This table contains defect formation energy and outward shift of the neighbours of 9 point defects in crystals that contain silicon, computed at the PBEsol level with VASP 6.6.1.

```
crystal	crystal structure	defect	defect formation energy (eV)	mean outward shift of neighbours (Å)
Ta5Si3	P6_3/mcm	Si vacancy, cell of 31 atoms	2.28	0.00
Ge2SiN4	I-42d	N vacancy, cell of 27 atoms	3.45	-0.08
Si7Sn	Amm2	Sn vacancy, cell of 31 atoms	2.29	-0.38
Si14GeSn	Cm	Si vacancy (site 10 of 10), cell of 31 atoms	1.84	-0.34
Si2GeC	Pm	Ge vacancy (site 2 of 2), cell of 31 atoms	2.67	0.35
Pd2Si	I4/mmm	Pd vacancy, +1.5% biaxial strain in the (001) plane, cell of 23 atoms	1.10	-0.03
Zr2TiPtSi4	Pm	Pt vacancy, cell of 31 atoms	1.97	-0.17
HfTiNb2Si4	R3m	Si vacancy (next to 3 Hf and 3 Ti), cell of 31 atoms	1.94	0.01
Co3Si2SeS	R3m	Co-on-Si antisite (8-fold site), cell of 28 atoms	1.26	0.03
```

The outward shift of the neighbours ranges from -0.38 Å for the Sn vacancy in Si7Sn to 0.35 Å for the Ge vacancy in Si2GeC. Within this set, the defect formation energy and the outward shift of the neighbours vary without a clear connection. Values of outward shift of the neighbours of 0.00 Å for the Si vacancy in Ta5Si3 and -0.38 Å for the Sn vacancy in Si7Sn are found, despite nearly equal values of defect formation energy of 2.28 eV and 2.29 eV. Neutral defects are assumed throughout, with energies for atoms exchanged with the pure elements.